A table of distance to the site's neighbours and change in volume per atom for point defects in crystals that contain tantalum

The values in the table below are the distance to the site's neighbours and change in volume per atom of 8 point defects in crystals that contain tantalum, calculated with SevenNet-0 using SevenNet 0.13.0.

```
crystal    crystal structure                      defect  mean distance to neighbours (Å)  change in volume (%)
Ta2O5                   Cmmm  Mo-doped, cell of 28 atoms                           1.9965                   0.2
ScTaO4                 I-4m2   N-doped, cell of 30 atoms                           2.0543                   0.4
TaMoN2                  P3m1                     6.25% C                           2.1981                   0.6
TaNb2N3                P-6m2   C-doped, cell of 24 atoms                           2.2366                   0.5
TaNb3AsP3                 Cm  Ge-doped, cell of 24 atoms                           2.6066                   0.9
TaRuN                 P4/nmm  As-doped, cell of 24 atoms                           2.7638                  17.7
Ta2W3Mo                 Cmm2                    16.7% Bi                           2.9395                   4.1
TiTaW2                 P-3m1                    16.7% Hf                           3.0201                   1.4
```

The change in volume per atom and the distance to the site's neighbours broadly go together here, so that a larger change in volume per atom usually comes with a larger distance to the site's neighbours. An example that does not follow the pattern is As-doped TaRuN, whose change in volume per atom of 17.7 % exceeds the 1.4 % of TiTaW2 with 16.7% Hf, while the distance to the site's neighbours of As-doped TaRuN (2.7638 Å) is smaller than that of TiTaW2 with 16.7% Hf (3.0201 Å). The distance to the site's neighbours ranges from 1.9965 Å for Mo-doped Ta2O5 up to 3.0201 Å for TiTaW2 with 16.7% Hf.